Computed density of states near the Fermi level, lattice parameter a and formation energy of crystals of space group Imm2

Listed are 11 crystals of space group Imm2 with their density of states near the Fermi level, lattice parameter a and formation energy, as calculated in VASP with LAK.

```
crystal     DOS within 0.2 eV of the Fermi level (states/eV per atom)  a (Å)  formation energy (eV/atom)
Ge3Sn3Pb4                                                        0.18   4.61                      0.1350
SrAl2In2                                                         0.21   4.74                     -0.2477
Si2GeSnC2                                                        0.26   3.23                      0.4446
Hf2Ta2NbC5                                                       0.28   3.23                     -0.8348
Hf2NbCN2                                                         0.29   3.22                     -1.4295
Ti2Ta2NbC5                                                       0.31   3.15                     -0.7903
TiTaNbN3                                                         0.33   3.09                     -1.2809
Al3WN2                                                           0.38   3.81                     -0.1824
WMo3N2                                                           0.52   4.23                     -0.2155
TiTaVN3                                                          0.54   3.04                     -1.3000
TiVWN3                                                           0.57   2.99                     -0.8967
```

On the whole, a larger lattice parameter a went with a lower density of states near the Fermi level in this table. Against this tendency, WMo3N2 had a larger lattice parameter a than Hf2NbCN2 (4.23 Å and 3.22 Å) but a higher density of states near the Fermi level (0.52 states/eV per atom and 0.29 states/eV per atom). Likewise, Al3WN2 had a larger lattice parameter a than Ti2Ta2NbC5 (3.81 Å against 3.15 Å), while the density of states near the Fermi level of Al3WN2 (0.38 states/eV per atom) was higher than that of Ti2Ta2NbC5 (0.31 states/eV per atom). These results say nothing about whether each crystal can be made. Some of them exist only on paper.